# Arsenic-doped crystals: change in volume per atom, distance to the site's neighbours and maximum gap near the Fermi level

Here we collect 10 arsenic-doped crystals and list their change in volume per atom, distance to the site's neighbours and maximum gap near the Fermi level. All values were calculated with r2SCAN, using the unnamed plane-wave code.

```
crystal	crystal structure	defect	change in volume (%)	mean distance to neighbours (Å)	max. gap near the Fermi level (eV)
BaZrO3	cubic perovskite	As-doped, cell of 40 atoms	3.558	2.49	1.3
RbLaS2	R-3m	As-doped, cell of 28 atoms	1.173	3.06	1.6
Cu2SiS3	Cmc2_1	As-doped, cell of 36 atoms	1.007	2.31	1.2
SiGe	wurtzite	As-doped, cell of 36 atoms	-0.055	2.44	0.3
MgGeP2	I-42d	As-doped, cell of 32 atoms	0.685	2.50	1.7
CsAg3S2	C2/m	As-doped, cell of 36 atoms	0.455	2.62	0.7
BeO	P4_2/mnm	As-doped, cell of 32 atoms	7.994	2.05	3.5
Sr3SiO	Pnma	As-doped, cell of 40 atoms	-0.452	3.40	0.5
BiSeO	I4/mmm	As-doped, cell of 30 atoms	0.158	2.32	0.3
ZnCd5Hg2Se8	Cm	As-doped, cell of 32 atoms	-0.271	2.58	0.5
```

A larger maximum gap near the Fermi level usually goes with a larger change in volume per atom in this table. This is a tendency, and it has exceptions. As-doped MgGeP2 and As-doped BaZrO3 run against this: As-doped MgGeP2 has the larger maximum gap near the Fermi level (1.7 eV against 1.3 eV), yet its change in volume per atom is smaller (0.685 % against 3.558 %).